Calculated net spin moments per atom for crystals that contain cobalt

Calculations with PBE in SIESTA supplied the net spin moments per atom shown for the 11 crystals that contain cobalt in this table. All structures were first relaxed with PBEsol, and the properties were then calculated on those geometries. The mean atomic mass needs no calculation of this kind, since it is fixed by the formula of each crystal.

| crystal | structure | net moment per atom (μB) | mean atomic mass (u) |
|---|---|---|---|
| FeCoB2 | Imma | 0.4 | 34.10 |
| Fe2CoNiB2 | Fmm2 | 0.8 | 41.82 |
| Fe3Co2 | I4/mmm | 2.3 | 57.08 |
| FeCo4Ni3 | P-4m2 | 1.4 | 58.46 |
| Co2Cu | P2/m | 1.1 | 60.47 |
| Co9CuAg2 | Pm | 1.2 | 67.47 |
| CoNi6Pt | P4/mmm | 0.8 | 75.77 |
| CoAg | WC type | 0.9 | 83.40 |
| Co3IrRu | I4mm | 0.9 | 94.02 |
| Co2PdPt | C2/m | 1.1 | 104.84 |
| CoCu3Pt3 | Imm2 | 0.3 | 119.26 |

Within this table there is no discernible connection between the mean atomic mass and the net spin moment per atom. The largest net spin moment per atom in the set belongs to Fe3Co2 (2.3 μB), and the smallest belongs to CoCu3Pt3 (0.3 μB).